## Crystals that contain gadolinium and their calculated density and net spin moment per atom

For 11 crystals that contain gadolinium, the density and net spin moment per atom were obtained from r2SCAN calculations carried out in VASP, and the results are compiled below.

\begin{tabular}{lrr}
\hline
crystal & density (g/cm³) & net moment per atom (μB) \\
\hline
GdS (zinc blende) & 5.27 & 3.7 \\
GdLuO3 (P3m1) & 9.35 & 1.4 \\
GdPt3 (Cu3Au type) & 17.63 & 1.8 \\
GdO (zinc blende) & 7.47 & 4.0 \\
LiGd (CsCl type) & 5.13 & 4.3 \\
GdIn (CsCl type) & 8.30 & 3.7 \\
GdRu2Ge2 (I4/mmm) & 9.38 & 1.4 \\
GdNiBi (half-Heusler) & 10.30 & 2.3 \\
GdBi (rock salt) & 9.37 & 3.5 \\
GdNiSb (half-Heusler) & 8.64 & 2.3 \\
GdC2 (I4/mmm) & 6.94 & 2.3 \\
\hline
\end{tabular}

Among the crystals listed, GdPt3 exhibits the highest density, at 17.63 g/cm³, while LiGd exhibits the lowest, at 5.13 g/cm³. A broad inverse correlation between net spin moment per atom and density is observed, with a larger net spin moment per atom mostly going together with a lower density. An exception is provided by GdNiBi and GdLuO3: GdNiBi has the larger net spin moment per atom (2.3 μB against 1.4 μB), yet its density is higher (10.30 g/cm³ against 9.35 g/cm³).